Table of density of states near the Fermi level and defect formation energy for point defects in crystals that contain platinum

Using VASP with r2SCAN+D3(BJ), the density of states near the Fermi level and defect formation energy were calculated for 13 point defects in crystals that contain platinum. The table shows the results.

| crystal | crystal structure | defect | DOS within 0.4 eV of the Fermi level (states/eV per atom) | defect formation energy (eV) |
|---|---|---|---|---|
| ZrPtSe2S2 | P3m1 | Se-on-Pt antisite, cell of 24 atoms | 0.13 | 2.19 |
| PtSnSe3S | P3m1 | Pt vacancy, cell of 23 atoms | 0.16 | 3.72 |
| PtSeS | P3m1 | Se interstitial, cell of 37 atoms | 0.17 | 1.51 |
| TiPt2SnSe8 | P3m1 | Sn-on-Pt antisite (site 1 of 2), cell of 36 atoms | 0.18 | -0.04 |
| ZrPtTeSe3 | P3m1 | Se vacancy (site 2 of 3), cell of 23 atoms | 0.25 | 1.84 |
| Pt5TeSe8S | P3m1 | Pt vacancy (site 2 of 5), cell of 44 atoms | 0.27 | 3.18 |
| Pt2Se3S | P3m1 | S vacancy, cell of 23 atoms | 0.27 | 2.15 |
| Pt2TeSe2S | P3m1 | Pt vacancy (next to 6 Se), cell of 23 atoms | 0.30 | 3.02 |
| TaPt3Se4S4 | P3m1 | Se vacancy (site 4 of 4), cell of 35 atoms | 0.30 | 1.89 |
| Pt3TeSe5 | P3m1 | Pt vacancy (site 2 of 3), cell of 35 atoms | 0.31 | 2.85 |
| PtTeS | P-3m1 | S-on-Te antisite, cell of 24 atoms | 0.34 | -0.17 |
| PtTeSe | P3m1 | Te vacancy, cell of 26 atoms | 0.36 | 2.34 |
| TiNb2PtS8 | P3m1 | Pt-on-S antisite (site 2 of 8), cell of 36 atoms | 0.39 | 2.34 |

The Pt vacancy in PtSnSe3S has the highest defect formation energy in the table, 3.72 eV, and the S-on-Te antisite in PtTeS the lowest, -0.17 eV. No clear connection between density of states near the Fermi level and defect formation energy appears among the crystals listed. All defects here are neutral. Their energies refer to atoms exchanged with the pure elements.